The following table summarizes the gap between filled and empty levels and defect formation energy of 12 selenium vacancies in crystals that contain selenium, as calculated with Quantum ESPRESSO at the PBE level.

| crystal | crystal structure | defect | gap between filled and empty levels (eV) | defect formation energy (eV) |
|---|---|---|---|---|
| BiSbTe2Se | – | Se vacancy (next to 4 Bi and 2 Sb), sheet, cell of 19 atoms | 0.288 | 1.9 |
| NaCuSe | Cmme | Se vacancy, +0.8% biaxial strain in the (110) plane, cell of 23 atoms | 0.629 | 2.2 |
| Se | P3_121 | Se vacancy, cell of 26 atoms | 0.303 | 1.1 |
| AlCuSe2 | I-42d | Se vacancy, cell of 31 atoms | 1.140 | 3.1 |
| Sn2SeS3 | Imm2 | Se vacancy, cell of 23 atoms | 0.374 | 1.1 |
| CdSe | zinc blende | Se vacancy, cell of 31 atoms | 1.285 | 2.8 |
| ZnSe | wurtzite | Se vacancy, +2% biaxial strain in the (0001) plane, cell of 35 atoms | 1.252 | 3.4 |
| Na2SeO4 | Fddd | Se vacancy, cell of 27 atoms | 1.971 | 10.5 |
| GaCuSeS | I2_12_12_1 | Se vacancy, cell of 31 atoms | 0.471 | 2.3 |
| Zn2SeS | P3m1 | Se vacancy (site 2 of 3), cell of 35 atoms | 1.359 | 3.3 |
| Cs2Se5 | P2_12_12_1 | Se vacancy (site 4 of 5), cell of 27 atoms | 0.931 | -0.6 |
| GeSe2 | I-42d | Se vacancy, cell of 23 atoms | 1.036 | 0.9 |

A higher defect formation energy is generally accompanied by a larger gap between filled and empty levels, although the trend is not strict. An exception is found for the Se vacancy in BiSbTe2Se and the Se vacancy in Cs2Se5. The defect formation energy of the Se vacancy in BiSbTe2Se is higher (1.9 eV against -0.6 eV), yet its gap between filled and empty levels is smaller (0.288 eV against 0.931 eV). Likewise, the Se vacancy in GaCuSeS has a higher defect formation energy than the Se vacancy in GeSe2 (2.3 eV and 0.9 eV, respectively), yet the gap between filled and empty levels of the Se vacancy in GaCuSeS is smaller (0.471 eV compared with 1.036 eV). The largest gap between filled and empty levels in the table is found for the Se vacancy in Na2SeO4 (1.971 eV), and the smallest for the Se vacancy in BiSbTe2Se (0.288 eV).